Computed mean nearest-neighbour distance, density and density of states near the Fermi level for a set of crystals that contain molybdenum

Calculations with PBEsol in CP2K supply the mean nearest-neighbour distance, density and density of states near the Fermi level of the 13 crystals that contain molybdenum shown below. The mean atomic mass given in the table is determined by the composition alone and does not derive from the calculations.

| crystal | structure | mean nearest-neighbour distance (Å) | density (g/cm³) | mean atomic mass (u) | DOS within 0.2 eV of the Fermi level (states/eV per atom) |
|---|---|---|---|---|---|
| PtMo | Pmma | 2.72 | 16.2 | 145.52 | 0.71 |
| W4MoN5 | P-6m2 | 2.17 | 14.9 | 90.13 | 0.55 |
| AgPtMo2 | Pmm2 | 2.72 | 13.4 | 123.71 | 0.57 |
| CuPtMo2 | Pmm2 | 2.67 | 13.1 | 112.63 | 0.58 |
| ReMo3 | P4/mmm | 2.70 | 13.0 | 118.52 | 0.81 |
| TaMoCN | Pmm2 | 2.19 | 12.0 | 75.73 | 0.11 |
| WMoSb2P2 | Cm | 2.51 | 9.0 | 97.54 | 0.23 |
| TaNbMo2P4 | P3m1 | 2.48 | 8.2 | 73.71 | 0.44 |
| TiMoN2 | P-3m1 | 2.13 | 7.4 | 42.96 | 0.27 |
| AlMoC | P31m | 2.07 | 6.2 | 44.98 | 0.65 |
| Cr3MoSi4 | R3 | 2.33 | 6.0 | 45.53 | 0.99 |
| Mo2As2O | R-3m | 2.12 | 6.0 | 71.55 | 0.71 |
| Sr2MoO4 | I4/mmm | 2.13 | 5.7 | 47.88 | 0.35 |

Crystals with a higher mean atomic mass tend, on the whole, to have a larger mean nearest-neighbour distance as well. An exception is found in W4MoN5 and TaNbMo2P4. The mean atomic mass of W4MoN5 is higher (90.13 u against 73.71 u), but its mean nearest-neighbour distance, at 2.17 Å, is smaller than that of TaNbMo2P4, at 2.48 Å. The same irregularity appears in the comparison of Mo2As2O with Cr3MoSi4. Here the mean atomic mass of Mo2As2O (71.55 u) is higher than that of Cr3MoSi4 (45.53 u), and yet the mean nearest-neighbour distance of Mo2As2O is smaller, 2.12 Å against 2.33 Å. Some of these crystals exist only on paper, and calculations of this type do not indicate whether all of them can be produced.